**Point defects in crystals that contain oxygen: maximum gap near the Fermi level and maximum atomic spin moment**

Calculations with PBEsol in CP2K gave the maximum gap near the Fermi level and maximum atomic spin moment of the 10 point defects in crystals that contain oxygen listed here. Structural relaxation had been done earlier with PBE, and those structures were used as input.

| crystal | crystal structure | defect | max. gap near the Fermi level (eV) | max. spin moment of an atom (μB) |
|---|---|---|---|---|
| ZrP2O7 | Pa-3 | N-doped, cell of 40 atoms | 3.82 | 0.6 |
| HfO2 | P2_1/c | Bi-doped, cell of 24 atoms | 3.11 | 0.3 |
| Sc2GaInO6 | Cm | F-doped, cell of 30 atoms | 2.22 | 0.6 |
| Mg2GeSnO6 | R3 | In-doped, cell of 40 atoms | 2.18 | 0.2 |
| TaInSi2O8 | I-4m2 | Pb-doped, cell of 48 atoms | 1.53 | 0.6 |
| Al2GaInO6 | R3 | Pb-doped, cell of 40 atoms | 1.48 | 0.4 |
| PbTiO3 | I4/m | In-doped, cell of 40 atoms | 1.20 | 0.8 |
| WMoO6 | P4mm | Mo vacancy, cell of 31 atoms | 0.98 | 0.0 |
| CaCu2O2 | I4_1/amd | 25% N | 0.95 | 0.3 |
| ZnCr2O4 | I4_1/amd | N-doped, cell of 28 atoms | 0.88 | 3.0 |

N-doped ZrP2O7 had the largest maximum gap near the Fermi level in the table (3.82 eV), and N-doped ZnCr2O4 had the smallest maximum gap near the Fermi level (0.88 eV). Comparing maximum atomic spin moment with maximum gap near the Fermi level for these crystals gave no clear tendency in either direction.